## Crystals that contain silicon, with calculated basal-plane Drude plasma energy, linear thermal expansion coefficient at 300 K and basal-plane product of resistivity and mean free path

This page collects calculated values of basal-plane Drude plasma energy, linear thermal expansion coefficient at 300 K and basal-plane product of resistivity and mean free path for 9 crystals that contain silicon. All calculations were carried out in VASP 6.6.1 with PBEsol.

```
crystal            basal-plane Drude plasma energy (eV)  linear thermal expansion at 300 K (×10⁻⁶/K)  basal-plane product of resistivity and mean free path (×10⁻¹⁶ Ω m²)
ZrNi2Si2 (I4/mmm)                                 4.628                                         8.41                                                                11.45
YNi2Si2 (I4/mmm)                                  4.514                                         9.73                                                                11.46
YRu2Si2 (I4/mmm)                                  4.194                                         6.63                                                                15.70
TaSiGe (P4/nmm)                                   5.902                                         7.48                                                                12.31
SrSi2 (I4_1/amd)                                  3.905                                        14.09                                                                21.64
VSi2 (I4/mmm)                                     5.049                                         8.19                                                                10.74
ZrCo2Si2 (I4/mmm)                                 3.672                                         7.39                                                                16.35
HfCo2Si2 (I4/mmm)                                 3.714                                         7.60                                                                16.27
TaSiC2 (P-4m2)                                    5.069                                         1.98                                                                 9.37
```

The linear thermal expansion coefficient at 300 K is largest for SrSi2 and smallest for TaSiC2, with values of 14.09 ×10⁻⁶/K and 1.98 ×10⁻⁶/K respectively. In this set of crystals, the linear thermal expansion coefficient at 300 K shows no clear dependence on the basal-plane product of resistivity and mean free path.